## Table of calculated minimum optical phonon frequency and maximum zone-centre phonon frequency without LO shift for crystals that contain oxygen

Calculations with SevenNet-l3i5, carried out in SevenNet, provided the minimum optical phonon frequency and maximum zone-centre phonon frequency without LO shift of the 15 crystals that contain oxygen given in the table. The mean atomic mass is given for reference and is derived from the chemical formula alone.

<table>
<tr><th>crystal</th><th>structure</th><th>min. optical phonon at Γ (cm⁻¹)</th><th>max. phonon at Γ, no LO shift (cm⁻¹)</th><th>mean atomic mass (u)</th></tr>
<tr><td>WMoO6</td><td>Pmm2</td><td>-180</td><td>925.3</td><td>47.0</td></tr>
<tr><td>LaScSi2O7</td><td>C2</td><td>76</td><td>941.2</td><td>32.0</td></tr>
<tr><td>SiGePb2O8</td><td>C2/m</td><td>63</td><td>689.3</td><td>53.6</td></tr>
<tr><td>VPb2O4</td><td>I4/mmm</td><td>-113</td><td>508.8</td><td>75.6</td></tr>
<tr><td>LaYSc2O6</td><td>Pm</td><td>-115</td><td>649.0</td><td>41.4</td></tr>
<tr><td>CdCuW2O8</td><td>P2</td><td>65</td><td>819.5</td><td>56.0</td></tr>
<tr><td>NbIr2RuO8</td><td>Cmm2</td><td>108</td><td>721.2</td><td>58.9</td></tr>
<tr><td>SrZr2SnO6</td><td>Pmm2</td><td>56</td><td>689.7</td><td>48.5</td></tr>
<tr><td>LaGa2BiO6</td><td>P4/mmm</td><td>-172</td><td>682.5</td><td>58.3</td></tr>
<tr><td>Sc3TiO6</td><td>P-62m</td><td>151</td><td>599.7</td><td>27.9</td></tr>
<tr><td>BaZrAl2O6</td><td>P4/mmm</td><td>-219</td><td>901.9</td><td>37.9</td></tr>
<tr><td>Hf2TiMoO8</td><td>P2/m</td><td>-243</td><td>743.9</td><td>52.4</td></tr>
<tr><td>CaCuSeO</td><td>Pmmm</td><td>-162</td><td>410.0</td><td>49.6</td></tr>
<tr><td>ZrHfPb2O6</td><td>Amm2</td><td>-63</td><td>691.4</td><td>78.0</td></tr>
<tr><td>TaPb2SbO6</td><td>Fm-3m</td><td>-181</td><td>715.5</td><td>81.3</td></tr>
</table>

The minimum optical phonon frequency ranges from -243 cm⁻¹ for Hf2TiMoO8 to 151 cm⁻¹ for Sc3TiO6. For the crystals in the table, the minimum optical phonon frequency gives no clear indication of the mean atomic mass. WMoO6 and TaPb2SbO6 have nearly the same minimum optical phonon frequency (-180 cm⁻¹ and -181 cm⁻¹), but their mean atomic masses differ clearly (47.0 u and 81.3 u).

The phonon frequencies are tabulated with imaginary modes given as negative numbers. If one of these occurs, the structure is not stable in this form. Calculations of this kind do not show whether all of these crystals can be made, and some of them exist only on paper.